**Results for crystals that contain aluminium: estimated Vickers hardness and elastic constant C13**

This page collects calculated estimated Vickers hardness and elastic constant C13 for 8 crystals that contain aluminium. The calculations used PET-OMAD-S as implemented in UPET 0.3.1.

```
crystal      structure  estimated Vickers hardness (GPa)  C13 (GPa)
Al4SbAs2P        I-42m                              5.44      50.00
GaAlSb2          I-42d                              4.24      35.63
AlIn2SbAs2       I-4m2                              3.50      41.50
Al4As2PN           R3m                              4.48      52.20
Al2Ga4As3P3       P3m1                              5.94      31.86
AlIn3As4         P-4m2                              3.91      44.29
AlIn4Sb5           R3m                              3.26      24.73
AlGaIn4P6         P3m1                              5.02      37.74
```

At the two ends of the elastic constant C13 range are Al4As2PN, with 52.20 GPa, and AlIn4Sb5, with 24.73 GPa. In this set, the elastic constant C13 does not follow the estimated Vickers hardness in any clear way. Among the 5 crystals that contain arsenic, the elastic constant C13 averages 43.97 GPa. The other crystals average 32.70 GPa.